**Density of states near the Fermi level and work function of films that contain titanium**

Below are calculated density of states near the Fermi level and work function for 6 films that contain titanium. Method: r2SCAN+rVV10, program: VASP. Before these calculations, the structures had been relaxed with LDA.

```
crystal,crystal structure,film,DOS within 0.2 eV of the Fermi level (states/eV per atom),work function (eV)
Ti2Ag(001),I4/mmm,17.9 Å,1.149,4.08
TiTaNbMo3(010),Cmm2,6.8 Å,1.104,4.86
TiNb2Al9(100),C2/m,6.8 Å,0.594,4.42
HfTiN2(110),P4/mmm,8.7 Å,0.436,2.16
Zr2TiB6(11-20),–,"9 Å, Ti at the surface",0.436,4.65
TiWC2(11-20),R-3m,4.5 Å,0.431,4.29
```

There is no clear trend linking density of states near the Fermi level to work function among these crystals. The density of states near the Fermi level runs from 0.431 states/eV per atom for TiWC2(11-20) up to 1.149 states/eV per atom for Ti2Ag(001).